### Density, isotopically pure lattice thermal conductivity at 300 K and mean nearest-neighbour distance for a set of crystals of space group R3m

This table gives calculated values of the density, isotopically pure lattice thermal conductivity at 300 K and mean nearest-neighbour distance for 11 crystals of space group R3m. All values come from PET-MAD-S 1.6 calculations run in UPET.

```
crystal,density (g/cm³),"lattice thermal conductivity at 300 K, single isotopes (W/(m K))",mean nearest-neighbour distance (Å)
ZnBeS2,3.4,31.1,2.16
AlBAs2,4.3,86.5,2.18
CuGeAsS,5.0,10.1,2.29
AlSiP,2.3,89.3,2.34
Si7Ge,2.7,81.5,2.36
CuGeAsSe,5.5,11.8,2.37
AlGa4As2P3,4.3,29.2,2.38
Ga5As3P2,4.9,30.7,2.40
Si3Ge4Sn,4.4,37.2,2.42
CuGeAsTe,5.7,12.8,2.45
GaAl3As4,4.1,43.6,2.46
```

With 89.3 W/(m K), the isotopically pure lattice thermal conductivity at 300 K of AlSiP is the highest in this table. The isotopically pure lattice thermal conductivity at 300 K of CuGeAsS, 10.1 W/(m K), is the lowest. If you compare the isotopically pure lattice thermal conductivity at 300 K and the density column, you will see that a higher isotopically pure lattice thermal conductivity at 300 K mostly goes with a lower density. One exception is AlBAs2, whose isotopically pure lattice thermal conductivity at 300 K of 86.5 W/(m K) is higher than the 31.1 W/(m K) of ZnBeS2, whilst its density, 4.3 g/cm³, is higher than 3.4 g/cm³. A further exception appears when CuGeAsTe is compared with CuGeAsS. The isotopically pure lattice thermal conductivity at 300 K of CuGeAsTe is higher, at 12.8 W/(m K) versus 10.1 W/(m K), while the density of CuGeAsTe is higher, at 5.7 g/cm³ versus 5.0 g/cm³. ZnBeS2 (isotopically pure lattice thermal conductivity at 300 K 31.1 W/(m K), density 3.4 g/cm³) and Ga5As3P2 (isotopically pure lattice thermal conductivity at 300 K 30.7 W/(m K), density 4.9 g/cm³) show that two crystals with nearly equal isotopically pure lattice thermal conductivity at 300 K can differ clearly in density. The series CuGeAsS 10.1 W/(m K), CuGeAsSe 11.8 W/(m K), CuGeAsTe 12.8 W/(m K) replaces one element by the next one down its group, and each replacement raises the isotopically pure lattice thermal conductivity at 300 K. Calculations of this kind do not tell us whether all of these crystals can be made. Some of them exist only on paper.